# Table of substitution energy, distance to the site's neighbours and density of states near the Fermi level: point defects in crystals that contain tellurium

For this sheet I ran rev-vdW-DF2 calculations in Quantum ESPRESSO 7.5 on 7 point defects in crystals that contain tellurium. The table gives the resulting substitution energy, distance to the site's neighbours and density of states near the Fermi level.

| crystal | crystal structure | defect | substitution energy (eV) | mean distance to neighbours (Å) | DOS within 0.4 eV of the Fermi level (states/eV per atom) |
|---|---|---|---|---|---|
| GaGe2SbTe5 | P3m1 | Cd-doped, cell of 36 atoms | -0.03 | 3.004 | 0.3 |
| Pt3Te2Se2S2 | P3m1 | As-doped, cell of 36 atoms | 0.19 | 2.547 | 0.3 |
| TiPtTe2Se2 | Pm | P-doped, cell of 24 atoms | 0.87 | 2.455 | 0.3 |
| TiMoTe3Se | P3m1 | P-doped, cell of 24 atoms | 0.97 | 2.431 | 0.5 |
| HfTiTe2Se2 | Pm | Sb-doped, cell of 24 atoms | 1.11 | 2.882 | 0.4 |
| TiMoTe2S2 | P3m1 | Sb-doped, cell of 24 atoms | 1.85 | 2.745 | 0.6 |
| TaMoTe2S2 | P-6m2 | Ga-doped, cell of 24 atoms | 3.15 | 2.546 | 0.7 |

- In most cases, the crystal with the higher density of states near the Fermi level also has the higher substitution energy.
- Not every pair follows this. For P-doped TiMoTe3Se the density of states near the Fermi level is 0.5 states/eV per atom and for Sb-doped HfTiTe2Se2 it is 0.4 states/eV per atom, so P-doped TiMoTe3Se has the higher density of states near the Fermi level, yet the substitution energy of P-doped TiMoTe3Se, 0.97 eV, is lower than that of Sb-doped HfTiTe2Se2, 1.11 eV.
- Split into two groups, the table gives a mean density of states near the Fermi level of 0.6 states/eV per atom for the 3 crystals that contain molybdenum and 0.3 states/eV per atom for all others.